PBE calculations in the unnamed plane-wave code gave the volume per atom and band gap listed here for 10 crystals of space group R-3m that contain sulfur.

```json
[
  {"crystal": "NaBiS2", "volume per atom (Å³)": 24.46, "band gap (eV)": 1.449},
  {"crystal": "KBiS2", "volume per atom (Å³)": 27.88, "band gap (eV)": 1.442},
  {"crystal": "LiBiS2", "volume per atom (Å³)": 21.76, "band gap (eV)": 1.413},
  {"crystal": "HfSn3S8", "volume per atom (Å³)": 24.36, "band gap (eV)": 0.708},
  {"crystal": "Pb4SeS3", "volume per atom (Å³)": 27.82, "band gap (eV)": 0.470},
  {"crystal": "In2Ni3S2", "volume per atom (Å³)": 16.62, "band gap (eV)": 0.000},
  {"crystal": "NbSn3S8", "volume per atom (Å³)": 24.20, "band gap (eV)": 0.000},
  {"crystal": "Li2Pd3SN8", "volume per atom (Å³)": 10.86, "band gap (eV)": 0.000},
  {"crystal": "Li2Pd3Se8S", "volume per atom (Å³)": 21.86, "band gap (eV)": 0.000},
  {"crystal": "Ni3Sn2S2", "volume per atom (Å³)": 16.85, "band gap (eV)": 0.000}
]
```

Crystals with a larger band gap mostly have a larger volume per atom as well. Not all crystals follow this. LiBiS2 has a larger band gap than Pb4SeS3 (1.413 eV against 0.470 eV) but a smaller volume per atom (21.76 Å³ against 27.82 Å³). The PBE densities are likely slightly too low, because PBE usually overestimates volumes a little.